### Table of isotopically pure lattice thermal conductivity at 300 K, Young's modulus, lattice parameter a and transverse speed of sound for crystals with the rock-salt structure

Listed here are isotopically pure lattice thermal conductivity at 300 K, Young's modulus, lattice parameter a and transverse speed of sound for 9 crystals with the rock-salt structure. The values were obtained from calculations with PET-OMat-S in UPET 0.3.1.

| crystal | lattice thermal conductivity at 300 K, single isotopes (W/(m K)) | Young's modulus (GPa) | a (Å) | transverse speed of sound (km/s) |
|---|---|---|---|---|
| NaCl | 3.8 | 37 | 5.6947 | 2.647 |
| BaTe | 6.4 | 40 | 7.0907 | 1.801 |
| BaS | 6.4 | 61 | 6.4578 | 2.404 |
| GaN | 6.9 | 325 | 4.2753 | 4.291 |
| SrTe | 8.1 | 50 | 6.7261 | 2.072 |
| CaTe | 8.9 | 59 | 6.3996 | 2.353 |
| MgSe | 10.7 | 103 | 5.5074 | 3.198 |
| MgS | 15.5 | 124 | 5.2262 | 4.422 |
| CaO | 21.5 | 177 | 4.8399 | 4.687 |

The Young's modulus ranges from 37 GPa for NaCl to 325 GPa for GaN. Crystals with a higher Young's modulus mostly have a smaller lattice parameter a. Not all crystals follow this pattern. For BaS, the Young's modulus is 61 GPa and thus higher than the 37 GPa of NaCl, while the lattice parameter a of BaS (6.4578 Å) is larger than that of NaCl (5.6947 Å). A mean Young's modulus of 50 GPa is found for the 3 crystals that contain tellurium. For the others, the mean is 138 GPa. The Young's modulus decreases steadily down the group in the series CaTe 59 GPa, SrTe 50 GPa, BaTe 40 GPa, in which only one element is varied.